The following values of transverse speed of sound, elastic constant C13, bulk modulus and Poisson's ratio were obtained by calculation for 12 crystals that contain indium. All calculations used LDA as implemented in CP2K.

| crystal | transverse speed of sound (km/s) | C13 (GPa) | bulk modulus (GPa) | Poisson's ratio |
|---|---|---|---|---|
| GaInSe3 (R32) | 1.792 | 47.3 | 73 | 0.377 |
| InTlS2 (P6_3/mmc) | 1.981 | 40.6 | 60 | 0.300 |
| GaIn2Sb3 (I-4m2) | 2.069 | 37.5 | 49 | 0.283 |
| AlIn3Sb3P (R3m) | 2.222 | 29.8 | 53 | 0.288 |
| In6As5P (P3m1) | 2.244 | 36.1 | 61 | 0.301 |
| GaIn2BiP2 (P3m1) | 2.251 | 33.2 | 61 | 0.288 |
| In3SbP2 (P3m1) | 2.275 | 35.0 | 60 | 0.301 |
| InBSb2 (P-4m2) | 2.276 | 49.9 | 66 | 0.291 |
| GaInS3 (R3c) | 2.289 | 53.0 | 88 | 0.370 |
| AlInCdO4 (R3m) | 2.402 | 134.8 | 171 | 0.401 |
| Al2GaIn3P6 (P3m1) | 3.172 | 43.5 | 79 | 0.279 |
| Ga2InP3 (P3m1) | 3.205 | 42.7 | 81 | 0.262 |

Of all entries, AlInCdO4 has the highest elastic constant C13 (134.8 GPa) and AlIn3Sb3P the lowest (29.8 GPa). As a tendency, the crystals whose bulk modulus is higher also show a higher elastic constant C13.

One departure from this concerns GaIn2BiP2 and GaIn2Sb3. Although the bulk modulus of GaIn2BiP2 is higher, at 61 GPa against 49 GPa, its elastic constant C13 is lower, at 33.2 GPa against 37.5 GPa. Of the crystals listed, 3 contain aluminium. Their mean elastic constant C13 is 69.4 GPa, while that of the others is 41.7 GPa.